Listed below are the mean nearest-neighbour distance and formation energy of 16 crystals of space group C2/c that contain oxygen, as calculated with MACE-MPA-0 in MACE.

| crystal | mean nearest-neighbour distance (Å) | formation energy (eV/atom) |
|---|---|---|
| YTaO4 | 1.98 | −3.43 |
| ScTaO4 | 1.95 | −3.30 |
| Li2TiO3 | 2.00 | −2.76 |
| RbNaTiO3 | 2.11 | −2.57 |
| Si2SnO6 | 1.68 | −2.53 |
| NaTaGeO5 | 1.89 | −2.47 |
| Al2Ge2O7 | 1.76 | −2.43 |
| MgGeO3 | 1.82 | −2.31 |
| Na4B2O5 | 1.74 | −2.21 |
| MgZnO2 | 2.14 | −2.14 |
| SiGe2SnO8 | 1.86 | −1.98 |
| K2CO3 | 1.80 | −1.93 |
| Cs4SnO4 | 2.42 | −1.58 |
| CO2 | 1.38 | −0.94 |
| Ru2O3 | 2.03 | −0.89 |
| Cu2PbO2 | 1.96 | −0.80 |

Cu2PbO2 has the highest formation energy of all entries (−0.80 eV/atom), while YTaO4 has the lowest (−3.43 eV/atom). In this table, the formation energy and the mean nearest-neighbour distance show no clear relation.